# The isotopically pure lattice thermal conductivity at 300 K and transverse speed of sound of crystals that contain silicon

I ran PBEsol calculations in the unnamed code for 7 crystals that contain silicon, and the table below gives the isotopically pure lattice thermal conductivity at 300 K and transverse speed of sound that came out of them.

| crystal | structure | lattice thermal conductivity at 300 K, single isotopes (W/(m K)) | transverse speed of sound (km/s) |
|---|---|---|---|
| SiGePb | C2/m | 8.6 | 2.1 |
| Si5Sn2Pb | Cmm2 | 10.7 | 2.6 |
| SiSn2PbO8 | Cmmm | 12.1 | 3.5 |
| Si4Sn | C2/m | 32.8 | 3.8 |
| Si4Ge | C2/m | 50.5 | 4.5 |
| Si7Ge5 | P3m1 | 51.6 | 4.0 |
| Si11Ge | P3m1 | 60.7 | 4.8 |

The isotopically pure lattice thermal conductivity at 300 K and the transverse speed of sound broadly go together here, so that a higher isotopically pure lattice thermal conductivity at 300 K usually comes with a higher transverse speed of sound. Not every pair fits, though. Si7Ge5 has an isotopically pure lattice thermal conductivity at 300 K of 51.6 W/(m K) and Si4Ge one of 50.5 W/(m K), so Si7Ge5 is the one with the higher isotopically pure lattice thermal conductivity at 300 K, and still its transverse speed of sound of 4.0 km/s is lower than the 4.5 km/s of Si4Ge.

The 3 crystals that contain lead have a mean isotopically pure lattice thermal conductivity at 300 K of 10.5 W/(m K), while the others average 48.9 W/(m K). Of all the crystals in the table, Si11Ge has the highest isotopically pure lattice thermal conductivity at 300 K, at 60.7 W/(m K), while SiGePb has the lowest, at 8.6 W/(m K).